Computed surface energy and mean nearest-neighbour distance, films with (11-20) faces that contain cobalt

For 13 films with (11-20) faces that contain cobalt, the table gives the surface energy and mean nearest-neighbour distance as calculated with SevenNet-l3i5 in SevenNet 0.13.0.

| crystal | crystal structure | film | surface energy (J/m²) | mean nearest-neighbour distance (Å) |
|---|---|---|---|---|
| MnCoN2(11-20) | R3m | 4.5 Å | 1.092 | 1.78 |
| CoNiSi4(11-20) | R-3m | 7.5 Å | 1.425 | 2.32 |
| Zr2Co2SbP(11-20) | R3m | 8.3 Å | 1.511 | 2.47 |
| Ti2Co2NiSi4(11-20) | P3m1 | 5.6 Å | 1.661 | 2.31 |
| FeCoSi4(11-20) | R-3m | 7.6 Å | 1.705 | 2.27 |
| Fe3Co2Ni(11-20) | P-3m1 | 4.0 Å | 1.769 | 2.33 |
| CoCu(11-20) | WC type | 6.1 Å | 1.929 | 2.37 |
| CoNiPt(11-20) | P3m1 | 4.0 Å | 2.050 | 2.38 |
| Co4Ni2Rh(11-20) | R3m | 5.1 Å | 2.349 | 2.35 |
| Co6Cu(11-20) | R-3m | 4.9 Å | 2.511 | 2.34 |
| CoRu(11-20) | R-3m | 9.0 Å | 2.606 | 2.48 |
| MnCo(11-20) | WC type | 7.3 Å | 3.049 | 2.38 |
| CoIr(11-20) | R-3m | 6.7 Å | 3.440 | 2.48 |

In most cases, a higher surface energy goes together with a larger mean nearest-neighbour distance. The tendency does not hold for Co6Cu(11-20) and Zr2Co2SbP(11-20). With 2.511 J/m² against 1.511 J/m², Co6Cu(11-20) has the higher surface energy, yet its mean nearest-neighbour distance (2.34 Å) is smaller than that of Zr2Co2SbP(11-20) (2.47 Å). For surface energy, the values run between 1.092 J/m² for MnCoN2(11-20) and 3.440 J/m² for CoIr(11-20).